Table of lattice parameter c, volume per atom and formation energy for crystals of space group P-1 that contain phosphorus

Here are 12 crystals of space group P-1 that contain phosphorus with their lattice parameter c, volume per atom and formation energy. The values were calculated with MACE-MPA-0, using MACE 0.3.16. Unlike the other columns, the mean atomic mass is simply worked out from the formula and is not a computed result. Whether all of these crystals can be made is not something these calculations show. Some of them exist only on paper.

```
crystal       c (Å)  volume per atom (Å³)  mean atomic mass (u)  formation energy (eV/atom)
Sr2ZrHfP4     8.055                  23.0                    71                     −1.0542
ZrHfCoP       7.357                  16.3                    90                     −0.9448
CoCuAs2P2     5.819                  15.9                    56                     −0.1244
CoCuP4        5.647                  14.5                    41                     −0.2062
MnP4          5.846                  14.3                    36                     −0.3736
BiSbP2O10     7.347                  13.8                    39                     −1.7876
In2PO5        7.029                  13.2                    43                     −2.0158
ZnAgP2HO7     7.418                  12.0                    29                     −1.8565
Zn2PHO5       6.621                  11.4                    27                     −1.9046
NaZnP2HO7     6.835                  11.4                    22                     −2.1402
LiZnP2HO7     6.747                  10.8                    21                     −2.1414
Ca2MgP2H4O10  6.916                  10.2                    17                     −2.4258
```

The volume per atom and the mean atomic mass mostly move together in this table, with a larger volume per atom usually meaning a higher mean atomic mass. Compare MnP4 with In2PO5: the volume per atom is 14.3 Å³ for MnP4 and 13.2 Å³ for In2PO5, so MnP4 has the larger volume per atom. Even so, its mean atomic mass of 36 u is lower than the 43 u of In2PO5.